**Band gap on the k-point mesh and volume per atom of crystals that contain oxygen, calculated values**

I computed the band gap on the k-point mesh and volume per atom for 16 crystals that contain oxygen with PBE+U, using VASP, and collect the results in the following table. Zero stands for any gap under 0.1 eV.

```
crystal       structure  gap on the k-point mesh (eV)  volume per atom (Å³)
Cs2Mn2Sb2O7        Imm2                          0.00                  23.1
Rb2CrO3            Cmce                          1.99                  20.1
K2MnNiO3     P2_12_12_1                          1.20                  16.2
MnAg2O3          Cmc2_1                          0.00                  14.9
FeNi2As2O9           P1                          0.59                  14.2
Na3LuV2O8        P2_1/c                          3.67                  14.1
Sr5Mn2CrO10      I4/mmm                          0.00                  13.9
CoPb2TeO6        P2_1/c                          1.83                  13.3
TbFe2SnO6          Amm2                          0.00                  13.3
VAsO4F             C2/c                          1.84                  13.2
V2CrFeO8           C2/m                          2.05                  12.6
La2NiRuO6        P2_1/c                          0.00                  12.6
Mn2Ga2In2O9        Pbam                          0.54                  12.1
MnNi3Ge2O8       Pmc2_1                          1.81                  11.4
LiCoPtO4           Imma                          1.84                  10.6
Zn3Co2O5            P-1                          1.03                  10.1
```

Sorting the crystals by volume per atom does not bring their band gap on the k-point mesh into any recognisable order. Averaged over the 3 crystals that contain vanadium, the band gap on the k-point mesh is 2.52 eV. The remaining crystals average 0.83 eV. The volume per atom is nearly the same for FeNi2As2O9 and Na3LuV2O8 (14.2 Å³ and 14.1 Å³), yet their band gaps on the k-point mesh differ clearly: 0.59 eV and 3.67 eV.

These results say nothing about whether each crystal can be made. A few exist only on paper.